## Calculated densities of states near the Fermi level for crystals that contain zinc

Using VASP 6.6.1 and r2SCAN, I worked out the densities of states near the Fermi level of 9 crystals that contain zinc. The results are gathered in the table. The structures themselves come from an earlier relaxation with PBEsol. The mean atomic mass in the table follows from the formula alone, not from any calculation.

| crystal | structure | DOS within 0.2 eV of the Fermi level (states/eV per atom) | mean atomic mass (u) |
|---|---|---|---|
| ZnHg2Pd | Pmm2 | 0.31 | 143 |
| ScTaZnRe | F-43m | 0.56 | 119 |
| La2ZnNiSb4 | P-4m2 | 0.29 | 111 |
| ZnSiSb2 | P4/mmm | 0.43 | 84 |
| Zn5Cd3 | Pmm2 | 0.24 | 83 |
| Zn2Ge | cubic Laves | 0.29 | 68 |
| YZnNi4 | Cmmm | 0.62 | 65 |
| ZnCo | P6/mmm | 0.48 | 62 |
| ZnCdSn2O4 | P4/mmm | 0.15 | 60 |

Here the mean atomic mass and the density of states near the Fermi level appear to go their own ways. Of all the crystals in the table, YZnNi4 has the highest density of states near the Fermi level, 0.62 states/eV per atom. The lowest density of states near the Fermi level, 0.15 states/eV per atom, belongs to ZnCdSn2O4. Nearly equal mean atomic masses need not mean similar densities of states near the Fermi level. ZnSiSb2 has 84 u and 0.43 states/eV per atom, Zn5Cd3 has 83 u and 0.24 states/eV per atom.